This table gives the bulk modulus and band gap of 6 crystals of three elements. Every value was computed with PBEsol using GPAW.

\begin{tabular}{lrr}
\hline
crystal & bulk modulus (GPa) & band gap (eV) \\
\hline
In3Br2Cl (P-6m2) & 18.2 & 0.8 \\
BaHfTe3 (Pnma) & 46.9 & 0.2 \\
Zn5Te4Se (I-4) & 52.2 & 1.2 \\
CdPtS2 (P4/mmm) & 121.9 & 0.0 \\
Ni8WMo (P4/m) & 259.6 & 0.0 \\
TaAlRu2 (Heusler) & 259.7 & 0.0 \\
\hline
\end{tabular}

As a rule, though not always, the entries with a larger band gap show a lower bulk modulus. For Zn5Te4Se (band gap 1.2 eV, bulk modulus 52.2 GPa) and In3Br2Cl (band gap 0.8 eV, bulk modulus 18.2 GPa), the tendency fails: the larger band gap belongs to Zn5Te4Se, yet its bulk modulus is higher. Values of bulk modulus range from 18.2 GPa for In3Br2Cl up to 259.7 GPa for TaAlRu2.